# Crystals that contain nickel: volume per atom and formation energy

We ran PBEsol calculations in the unnamed plane-wave code for 11 crystals that contain nickel. The table shows the resulting volume per atom and formation energy. Note the difference: the mean atomic mass is not computed. It is fixed by the formula.

| crystal | mean atomic mass (u) | volume per atom (Å³) | formation energy (eV/atom) |
|---|---|---|---|
| NiCu2Ag (P2) | 73.41 | 12.46 | 0.142 |
| FeNi6Pt (Cmmm) | 75.39 | 11.16 | -0.062 |
| ScNi6Te2C2 (Pm) | 61.49 | 14.29 | -0.063 |
| NiAg2GeSe4 (Pmn2_1) | 82.87 | 22.88 | -0.122 |
| Y2MnCo2Ni (Pmna) | 68.22 | 14.79 | -0.180 |
| Cd3Ni3Se4 (Pm) | 82.92 | 19.35 | -0.210 |
| NiMoSi4 (R-3m) | 44.50 | 14.22 | -0.238 |
| Al8Co3Ni (Pm-3m) | 37.61 | 14.74 | -0.319 |
| Ni4SiGe (P-6m2) | 55.91 | 11.02 | -0.446 |
| VCo4Ni3Si4 (Pm) | 47.92 | 10.72 | -0.524 |
| SrNiSO2 (Cmcm) | 42.07 | 14.55 | -1.370 |

The formation energy is highest for NiCu2Ag (0.142 eV/atom) and lowest for SrNiSO2 (-1.370 eV/atom). Compare the formation energy and mean atomic mass columns. Mostly, where the formation energy is higher, the mean atomic mass is higher too. Compare NiCu2Ag (formation energy 0.142 eV/atom, mean atomic mass 73.41 u) with Cd3Ni3Se4 (formation energy -0.210 eV/atom, mean atomic mass 82.92 u). NiCu2Ag has the higher formation energy, yet the lower mean atomic mass.